A computational survey of band gaps in crystals of space group C2 that contain tin

We report the band gaps of 8 crystals of space group C2 that contain tin, calculated at the PBEsol level with VASP. Values of the mean atomic mass are derived from the formula rather than from the calculations.

| crystal | mean atomic mass (u) | band gap (eV) |
|---|---|---|
| Si6Ge7Sn | 56.83 | 0.474 |
| Zr2SnO6 | 44.13 | 3.807 |
| Ti2SnO6 | 34.49 | 3.615 |
| Hf2SnO6 | 63.52 | 3.656 |
| Si5Sn7 | 80.95 | 0.150 |
| In5Sn | 115.47 | 0.000 |
| La2AuPt3Si2Sn2 | 135.36 | 0.000 |
| CuAuSn6Bi2 | 139.07 | 0.000 |

No steady trend in the band gap is found for Ti2SnO6 3.615 eV, Zr2SnO6 3.807 eV, Hf2SnO6 3.656 eV, whose members differ by one element from the same group. The band gap and the mean atomic mass broadly move in opposite directions: where the former is larger, the latter is usually lower. Comparing Zr2SnO6 with Ti2SnO6 illustrates a departure from the trend. With a band gap of 3.807 eV against 3.615 eV, Zr2SnO6 might be expected to follow the pattern, yet its mean atomic mass of 44.13 u is higher than the 34.49 u found for Ti2SnO6. Averaged over the 3 crystals that contain oxygen, the band gap is 3.693 eV. For the other crystals the mean is 0.125 eV.